Exercise: density and volume per atom for a set of crystals that contain tungsten

The density and volume per atom of 11 crystals that contain tungsten appear in the table that follows. They come from calculations with PET-OMAD-S+D3(BJ), carried out in UPET. The mean atomic mass is simply worked out from the formula, and so stands apart from the calculated values.

| crystal | density (g/cm³) | mean atomic mass (u) | volume per atom (Å³) |
|---|---|---|---|
| W2TeSe3 (P3m1) | 10.22 | 122.0 | 19.8 |
| WMoTe2S2 (P3m1) | 8.56 | 99.9 | 19.4 |
| W4Se3S5 (Pm) | 9.02 | 94.4 | 17.4 |
| W4Te3Se5 (Cm) | 10.26 | 126.1 | 20.4 |
| WMoTe3S (Pmn2_1) | 8.94 | 115.8 | 21.5 |
| WMoS4 (Cm) | 6.92 | 68.0 | 16.3 |
| W2SeS3 (Pmm2) | 8.76 | 90.5 | 17.1 |
| WMoTeSe3 (Pmn2_1) | 8.99 | 107.4 | 19.8 |
| WMo2Se4S2 (Cm) | 7.79 | 84.0 | 17.9 |
| WMoS4 (C2/m) | 6.88 | 68.0 | 16.4 |
| WMo2Si6 (C222) | 7.83 | 60.5 | 12.8 |

Looking down the volume per atom column, the values run from 12.8 Å³ for WMo2Si6 up to 21.5 Å³ for WMoTe3S. As a general tendency, where the mean atomic mass is higher, the volume per atom is larger too. Compare W2TeSe3 with WMoTe3S. The mean atomic mass of W2TeSe3 is higher (122.0 u against 115.8 u), while its volume per atom is smaller (19.8 Å³ against 21.5 Å³).